## Computed density and volume per atom for crystals that contain carbon

Using the unnamed code, the density and volume per atom were calculated at the LDA level for 9 crystals that contain carbon, and the values are summarised in the following table. The mean atomic mass is not a calculated quantity but follows directly from the chemical formula.

```
crystal,density (g/cm³),mean atomic mass (u),volume per atom (Å³)
Sc6C5N (C2/m),4.0,29,11.9
Si6Ge5C5 (Cm),4.4,37,14.1
TiFe2C (Heusler),7.8,43,9.2
Ti3Nb3C4 (P3m1),6.4,47,12.2
Ti2Fe4SnC (P4/mmm),8.4,56,11.1
Zr3Nb3C4 (P3m1),7.2,60,13.9
Rb2PdC2 (P-3m1),4.1,60,24.4
Hf3Nb3C4 (P3m1),10.5,86,13.6
HfC (P3m1),10.5,95,15.0
```

A higher mean atomic mass is, on the whole, accompanied by a higher density. The comparison of Rb2PdC2 with TiFe2C runs counter to this trend. Although Rb2PdC2 has the higher mean atomic mass of the two (60 u against 43 u), its density is lower (4.1 g/cm³ against 7.8 g/cm³). Of Rb2PdC2 and TiFe2C, the former has the heavier atoms yet is less dense. The difference lies in the volume per atom, which is 24.4 Å³ for Rb2PdC2 and 9.2 Å³ for TiFe2C. The series Ti3Nb3C4 6.4 g/cm³, Zr3Nb3C4 7.2 g/cm³, Hf3Nb3C4 10.5 g/cm³ differs only in one element, taken successively down a group, and the density rises monotonically along it.